Films with (111) faces: surface energy and work function

The surface energy and work function of 11 films with (111) faces were calculated with PBEsol, using VASP, and are collected in the table.

| crystal | crystal structure | film | surface energy (J/m²) | work function (eV) |
|---|---|---|---|---|
| Mo(111) | bcc | 9.9 Å | 3.3 | 4.1 |
| NbCo3(111) | Cu3Au type | 6.2 Å | 3.0 | 5.0 |
| AlFe3(111) | Cu3Au type | 8.3 Å | 2.3 | 4.9 |
| Fe3Pt(111) | Cu3Au type | 8.5 Å | 2.2 | 5.0 |
| Ni3Pt(111) | Cu3Au type | 6.2 Å | 2.1 | 5.3 |
| AlPt3(111) | Cu3Au type | 6.7 Å | 2.0 | 5.3 |
| Cu(111) | fcc | 8.2 Å | 1.6 | 4.9 |
| HgPt3(111) | Cu3Au type | 6.9 Å | 1.3 | 5.3 |
| InAg3(111) | Cu3Au type | 7.2 Å | 0.8 | 4.5 |
| Cd3Pd(111) | Cu3Au type | 4.8 Å | 0.7 | 4.3 |
| Rb2OsBr6(111) | Fm-3m | 17.9 Å | 0.1 | 5.1 |

No consistent trend connects the surface energy with the work function in the table. The extremes of surface energy are Mo(111) with 3.3 J/m² and Rb2OsBr6(111) with 0.1 J/m².